# Crystals that contain selenium and their calculated minimum direct gap, formation energy and volume per atom

The following table reports calculated minimum direct gap, formation energy and volume per atom for 15 crystals that contain selenium. The calculations were made with PBE+D3(BJ), and SIESTA 5.4.2 was used throughout.

```
crystal	structure	minimum direct gap (eV)	formation energy (eV/atom)	volume per atom (Å³)
Mg7Se6S	Imm2	2.747	-1.28	25.9
Al2SeS	R3m	2.498	-0.81	23.1
Al4Se3S	P3m1	2.238	-0.75	24.1
Zn4SeS3	P3m1	1.854	-0.86	20.1
MgZn3Se4	Pmm2	1.663	-0.72	24.1
Bi2Se2ICl	Pmn2_1	1.530	-0.76	29.4
AlAgSe2	I-42d	1.415	-0.54	24.7
Al4Te2SeS	P3m1	1.314	-0.53	26.7
Zn6Te4SeS	C222	1.159	-0.38	26.4
Se5S	C2	0.574	-0.01	24.5
In2SeS	R3m	0.413	-0.57	28.1
Cd2TeSe	P3m1	0.345	-0.34	31.2
Cd2TeSe	R3m	0.297	-0.34	31.2
TeSe5	C2	0.268	-0.01	26.2
In4TeSe2S	P3m1	0.262	-0.47	30.2
```

Taking separately the 6 crystals that contain tellurium, one obtains a mean volume per atom of 28.6 Å³. The remaining crystals give 24.9 Å³. A tendency is apparent: the volume per atom is mostly smaller in those crystals where the minimum direct gap is larger. Compare Bi2Se2ICl and Se5S: the minimum direct gap is larger for Bi2Se2ICl (1.530 eV against 0.574 eV), whereas the volume per atom of Bi2Se2ICl is larger (29.4 Å³ against 24.5 Å³). This does not follow the tendency. A further exception is found in Mg7Se6S and MgZn3Se4: Mg7Se6S has the larger minimum direct gap (2.747 eV against 1.663 eV), yet its volume per atom (25.9 Å³) is larger than that of MgZn3Se4 (24.1 Å³).